Here is what I got for 7 crystals of space group R3m that contain selenium. The table lists their minimum optical phonon frequency and minimum direct gap, all calculated with r2SCAN in the unnamed plane-wave code.

```
crystal,min. optical phonon at Γ (cm⁻¹),minimum direct gap (eV)
Mg4CdSe2S3,35.8,2.704
Zn3Be2SeS4,49.0,2.689
Mg2Zn3SeS4,40.2,2.300
ScZnAsSe,44.1,2.136
CdPb3Te2Se2,33.0,1.001
Zn5TeSeS3,37.0,0.751
ZnInAsSe,48.2,0.615
```

Mg4CdSe2S3 has the largest minimum direct gap in the table at 2.704 eV, and ZnInAsSe has the smallest minimum direct gap at 0.615 eV. As far as I can tell, the minimum optical phonon frequency doesn't follow the minimum direct gap here, in either direction. I find almost equal minimum direct gap values for Mg4CdSe2S3 and Zn3Be2SeS4, 2.704 eV and 2.689 eV, but a clear gap in the minimum optical phonon frequency, 35.8 cm⁻¹ against 49.0 cm⁻¹.